For each of 12 films that contain gold, the workflow calculated the mean nearest-neighbour distance and work function with PBEsol, using VASP 6.6.1. The results are collected in the following table.

| crystal | crystal structure | film | mean nearest-neighbour distance (Å) | work function (eV) |
|---|---|---|---|---|
| ZnAu3(111) | Cu3Au type | 11.6 Å | 2.820 | 5.1 |
| Ta6Au(111) | – | 13 Å, Au at the surface | 2.750 | 4.7 |
| Al5Cu4Au(010) | Cm | 4.1 Å | 2.507 | 4.7 |
| Au3Pd2(100) | C2/m | 12.1 Å | 2.752 | 5.1 |
| AlGaAu(110) | half-Heusler | 4.3 Å | 2.602 | 4.5 |
| Al2Au(111) | antifluorite | 10.4 Å | 2.578 | 4.3 |
| Mn2AlAu(110) | Pmmm | 9.0 Å | 2.639 | 4.7 |
| CuAuSn(001) | – | 13 Å, Sn at the surface | 2.702 | 4.6 |
| InNi2AuBi(11-20) | P3m1 | 6.5 Å | 2.585 | 4.5 |
| AgAu6(001) | C2/m | 19.1 Å | 2.810 | 5.1 |
| AuPd(001) | – | 12 Å, Pd at the surface | 2.788 | 5.4 |
| TlAuSe2(100) | I-4m2 | 5.5 Å | 2.603 | 4.9 |

Of the crystals in the table, ZnAu3(111) has the largest mean nearest-neighbour distance, at 2.820 Å, and Al5Cu4Au(010) the smallest mean nearest-neighbour distance, at 2.507 Å. The two properties tend to move together: where the mean nearest-neighbour distance is larger, the work function is usually larger too. A counterexample appears with AlGaAu(110) and Al5Cu4Au(010): with 2.602 Å against 2.507 Å, AlGaAu(110) has the larger mean nearest-neighbour distance, and still its work function is smaller, at 4.5 eV compared with 4.7 eV.